The table holds 7 crystals that contain selenium. It lists their minimum direct gap, mean nearest-neighbour distance, effective hole mass and effective electron mass. VASP was used to compute these with vdW-DF-cx.

```
crystal       structure  minimum direct gap (eV)  mean nearest-neighbour distance (Å)  hole mass (mₑ)  electron mass (mₑ)
NbAg3Se4          P-43m                    1.743                                 2.54           0.606               1.221
Al4TeSe2S          P3m1                    1.330                                 2.48           0.314               0.457
Li2Se      antifluorite                    3.329                                 2.61           0.592               0.378
InSbSe3             R3m                    0.528                                 2.77           0.374               0.201
NbAu3Se4          P-43m                    0.832                                 2.55           0.414               0.186
Ga4TeSe2S          P3m1                    0.541                                 2.46           0.260               0.119
GaInSe2          P6_3mc                    0.428                                 2.57           0.143               0.080
```

The effective hole mass mostly grows with the minimum direct gap. A few crystals may break this pattern. An exception: Al4TeSe2S has a minimum direct gap of 1.330 eV, above the 0.528 eV of InSbSe3. Its effective hole mass, 0.314 mₑ, is smaller than the 0.374 mₑ of InSbSe3. The effective hole mass ranges from 0.143 mₑ to 0.606 mₑ. The low end is GaInSe2. The high end is NbAg3Se4.